Here are 10 crystals that contain yttrium with their mean nearest-neighbour distance and formation energy, calculated with r2SCAN using VASP 6.6.1. The average atomic mass column needs no calculation beyond the formula itself.

| crystal | structure | mean nearest-neighbour distance (Å) | mean atomic mass (u) | formation energy (eV/atom) |
|---|---|---|---|---|
| Y3In4N7 | C2/m | 2.355 | 58.9 | -0.849 |
| YBiO3 | P3m1 | 2.309 | 69.2 | -2.543 |
| YCr2B6 | Immm | 1.934 | 28.6 | -0.538 |
| Y2VPO8 | I-4m2 | 1.741 | 32.3 | -3.329 |
| YSc2Al3N6 | Amm2 | 2.052 | 28.7 | -1.552 |
| YNbMn2O6 | Cc | 1.990 | 38.8 | -2.752 |
| Y2PTe2S | P-3m1 | 2.814 | 82.7 | -0.957 |
| Y4Sb2Te3 | P-43m | 3.022 | 109.1 | -0.974 |
| Lu5YAl2N2 | I4/mmm | 2.508 | 104.6 | -1.073 |
| LuYCl3F3 | Fmm2 | 2.306 | 53.4 | -3.439 |

On the whole, the mean atomic mass rises with the mean nearest-neighbour distance in this table. Y3In4N7 and YBiO3 go the other way. The mean nearest-neighbour distance is 2.355 Å for Y3In4N7 and 2.309 Å for YBiO3, so larger for Y3In4N7, but the mean atomic mass of Y3In4N7 is lower, 58.9 u against 69.2 u.